We calculated the electron affinity, surface energy, ionisation energy and minimum direct gap of 12 films that contain magnesium with PBEsol in SIESTA. The results are collected in the table below.

| crystal | crystal structure | film | electron affinity (eV) | surface energy (J/m²) | ionisation energy (eV) | minimum direct gap (eV) |
|---|---|---|---|---|---|---|
| KMgSb(10-10) | P6_3mc | 8.3 Å | 1.5 | 0.4 | 2.36 | 0.854 |
| MgSiN2(110) | I-42d | 11.4 Å | 2.5 | 2.3 | 5.23 | 2.920 |
| CaMg2Bi2(0001) | P-3m1 | 22.8 Å | 2.8 | 0.6 | 3.36 | 0.559 |
| MgZnO2(110) | P4/mmm | 10.5 Å | 2.9 | 1.1 | 4.44 | 2.761 |
| MgCdTe2(11-20) | R3m | 4.6 Å | 3.1 | 0.3 | 5.69 | 2.576 |
| Mg2Zn3S5(11-20) | R3m | 7.7 Å | 3.1 | 0.6 | 6.24 | 3.101 |
| Mg2ZnHgSe4(010) | Cm | 4.2 Å | 3.4 | 0.4 | 6.02 | 2.646 |
| MgCdS2(11-20) | P3m1 | 6.2 Å | 3.4 | 0.6 | 6.10 | 2.721 |
| Mg2GeSe3(11-20) | P-3m1 | 7.9 Å | 3.6 | 0.6 | 4.78 | 1.191 |
| MgZn3O4(11-20) | P3m1 | 6.5 Å | 3.7 | 1.4 | 5.70 | 2.004 |
| MgZnF4(100) | P-42_1m | 9.5 Å | 3.9 | 0.8 | 8.64 | 4.767 |
| MgTa2O6(100) | P4_2/mnm | 9.5 Å | 4.8 | 1.3 | 7.98 | 3.205 |

The ionisation energy and the minimum direct gap tend to rise together: a higher ionisation energy usually goes with a larger minimum direct gap. MgZn3O4(11-20) and MgZnO2(110) do not follow this tendency. MgZn3O4(11-20) has the higher ionisation energy (5.70 eV against 4.44 eV), but its minimum direct gap is smaller (2.004 eV against 2.761 eV). If we take the 5 crystals that contain zinc, their average minimum direct gap is 3.056 eV. The remaining crystals average 2.004 eV.